# Volume per atom and density of crystals that contain bismuth

Calculated values, PBEsol in VASP: volume per atom and density for 14 crystals that contain bismuth, one row per crystal. Mean atomic masses follow from the formulas alone.

| crystal | structure | volume per atom (Å³) | mean atomic mass (u) | density (g/cm³) |
|---|---|---|---|---|
| Cs2KBiCl6 | Fm-3m | 35.48 | 72.7 | 3.400 |
| Ca2TaBiO6 | Amm2 | 20.99 | 56.6 | 4.478 |
| Sc3BiO6 | R32 | 12.50 | 44.0 | 5.843 |
| Sr2ScBiO6 | P4/mmm | 14.11 | 52.5 | 6.179 |
| Ge2BiSbTe4Se | Cm | 29.87 | 118.4 | 6.581 |
| KBiO2 | R-3m | 17.22 | 70.0 | 6.752 |
| BiTeS | C2/m | 29.69 | 122.9 | 6.872 |
| GaIn3Bi4 | P-43m | 36.35 | 156.3 | 7.138 |
| AlBiO4 | P-42_1m | 11.45 | 50.0 | 7.253 |
| LaScAlBiO6 | P4/n | 11.79 | 51.6 | 7.264 |
| AlPb2BiO6 | Fm-3m | 12.74 | 74.6 | 9.725 |
| GaBiN2 | R-3m | 12.88 | 76.7 | 9.883 |
| YScPt2Bi2 | P-4m2 | 23.43 | 157.0 | 11.125 |
| PbBi5 | P-62m | 30.08 | 208.7 | 11.520 |

GaIn3Bi4 has the largest volume per atom in the table (36.35 Å³), and AlBiO4 has the smallest volume per atom (11.45 Å³). As a rough rule, a larger volume per atom comes with a higher mean atomic mass in these crystals. Compare Cs2KBiCl6 and YScPt2Bi2. The volume per atom of Cs2KBiCl6 is larger (35.48 Å³ against 23.43 Å³), and still its mean atomic mass is lower (72.7 u against 157.0 u). The volume per atom hardly separates Ge2BiSbTe4Se from PbBi5 (29.87 Å³ against 30.08 Å³), while the mean atomic mass does: 118.4 u against 208.7 u.